For 14 barium-doped crystals that contain oxygen, the distance to the site's neighbours and change in volume per atom were computed at the PBEsol level with VASP. The table gives the results.

| crystal | crystal structure | defect | mean distance to neighbours (Å) | change in volume (%) |
|---|---|---|---|---|
| LiTaO3 | R3c | Ba-doped, cell of 40 atoms | 2.44 | 4.460 |
| La2BiO2 | I4/mmm | Ba-doped, cell of 25 atoms | 2.59 | 3.748 |
| Rb3CuO2 | P2_1/c | Ba-doped, cell of 24 atoms | 2.61 | 3.371 |
| K3SbO4 | P2/c | Ba-doped, cell of 32 atoms | 2.67 | 3.344 |
| Sr3Sc2O6 | I4/mmm | Ba-doped, cell of 33 atoms | 2.69 | 1.643 |
| KLaO2 | R-3m | Ba-doped, cell of 28 atoms | 2.63 | 1.330 |
| Sr2NiTeO6 | I4/m | Ba-doped, cell of 30 atoms | 2.73 | 1.229 |
| NaLaScNbO6 | C2/m | Ba-doped, cell of 40 atoms | 2.73 | 1.132 |
| SrTiO3 | I4/mcm | Ba-doped, cell of 40 atoms | 2.79 | 0.902 |
| LaCrO3 | R-3c | Ba-doped, cell of 40 atoms | 2.74 | 0.083 |
| KBrO4 | I4_1/a | Ba-doped, cell of 24 atoms | 2.78 | 0.028 |
| K3Nb3B2O12 | P31m | Ba-doped, cell of 40 atoms | 3.03 | -0.135 |
| CsOs2O6 | Fd-3m | Ba-doped, cell of 36 atoms | 2.95 | -1.273 |
| KClO3 | R3m | Ba-doped, cell of 35 atoms | 2.82 | -2.399 |

The change in volume per atom spans from -2.399 % for Ba-doped KClO3 to 4.460 % for Ba-doped LiTaO3. The change in volume per atom and the distance to the site's neighbours tend to move in opposite directions. Where the change in volume per atom is larger, the distance to the site's neighbours is mostly smaller. Ba-doped K3Nb3B2O12 and Ba-doped KClO3 go against this tendency. Ba-doped K3Nb3B2O12 has the larger change in volume per atom (-0.135 % against -2.399 %), yet its distance to the site's neighbours, 3.03 Å, is larger than that of Ba-doped KClO3, 2.82 Å.